The table gives mean nearest-neighbour distance and density for 14 crystals of space group P4/nmm, calculated with HSE06 in the unnamed plane-wave code. Mean atomic mass is taken from the formula rather than calculated.

```
crystal  mean nearest-neighbour distance (Å)  density (g/cm³)  mean atomic mass (u)
PtRh                                  2.6659             17.3                149.00
LaPbO                                 2.6575              8.3                120.70
ScHfSb                                2.9501              8.4                115.07
NiIrGe                                2.3867             13.8                107.85
TaVGe                                 2.5734             11.2                101.51
BaAgSeF                               2.7140              6.3                 85.79
ScHfAl                                2.9488              6.2                 83.48
CrWAsO                                2.2759              7.7                 81.69
InCu2                                 2.6178              8.4                 80.64
Cu2Ag                                 2.5387              8.9                 78.32
NiRuGe                                2.3988              9.8                 77.46
AlCu2                                 2.5032              6.2                 51.36
YCuSO                                 2.3126              5.5                 50.13
TiV2N                                 2.0948              5.9                 40.94
```

The mean atomic mass and the mean nearest-neighbour distance broadly rise together in this table. NiIrGe goes against this. Its mean atomic mass is higher than that of InCu2 (107.85 u against 80.64 u), yet its mean nearest-neighbour distance is smaller (2.3867 Å against 2.6178 Å). The smallest mean nearest-neighbour distance is that of TiV2N, 2.0948 Å. The largest is that of ScHfSb, 2.9501 Å.